For 10 antimony-doped crystals, we calculated the maximum gap near the Fermi level, change in volume per atom and distance to the site's neighbours with r2SCAN in VASP, and the results are gathered in the table below.

| crystal | crystal structure | defect | max. gap near the Fermi level (eV) | change in volume (%) | mean distance to neighbours (Å) |
|---|---|---|---|---|---|
| SiGe3O8 | C2 | Sb-doped, cell of 24 atoms | 1.8 | 6.62 | 1.9780 |
| LiPF6 | R-3 | Sb-doped, cell of 32 atoms | 6.3 | 5.89 | 1.8859 |
| Si3Ge3N8 | Imm2 | Sb-doped, cell of 28 atoms | 2.4 | 3.69 | 2.0663 |
| KAlSiO4 | P6_3 | Sb-doped, cell of 42 atoms | 2.3 | 2.87 | 1.9427 |
| Al4GaInAs6 | C222 | Sb-doped, cell of 24 atoms | 1.5 | 2.23 | 2.6178 |
| Al2GaAs3 | P3m1 | Sb-doped, cell of 24 atoms | 1.3 | 2.10 | 2.5895 |
| Cd2TeSe | R3m | Sb-doped, cell of 28 atoms | 0.4 | 1.29 | 2.8196 |
| TiSn3S8 | R-3m | Sb-doped, cell of 24 atoms | 0.3 | 0.30 | 2.5921 |
| Si11Sn | P-4m2 | Sb-doped, cell of 48 atoms | 0.5 | -0.19 | 2.5780 |
| Pb2TeSe | Pm | Sb-doped, cell of 24 atoms | 0.7 | -0.34 | 3.0532 |

Among these crystals, Sb-doped LiPF6 has the largest maximum gap near the Fermi level, at 6.3 eV, and Sb-doped TiSn3S8 the smallest maximum gap near the Fermi level, at 0.3 eV. Crystals with a larger maximum gap near the Fermi level mostly have a larger change in volume per atom as well, although this is a tendency rather than a strict rule. Compare Sb-doped Si3Ge3N8 with Sb-doped SiGe3O8. Although the maximum gap near the Fermi level of Sb-doped Si3Ge3N8 (2.4 eV) is larger than that of Sb-doped SiGe3O8 (1.8 eV), the change in volume per atom of Sb-doped Si3Ge3N8 (3.69 %) is smaller than that of Sb-doped SiGe3O8 (6.62 %). A similar case involves Sb-doped Pb2TeSe and Sb-doped Cd2TeSe. Comparing the two, Sb-doped Pb2TeSe has the larger maximum gap near the Fermi level at 0.7 eV, whereas Sb-doped Cd2TeSe has 0.4 eV. Even so, the change in volume per atom of Sb-doped Pb2TeSe is smaller than that of Sb-doped Cd2TeSe, -0.34 % against 1.29 %.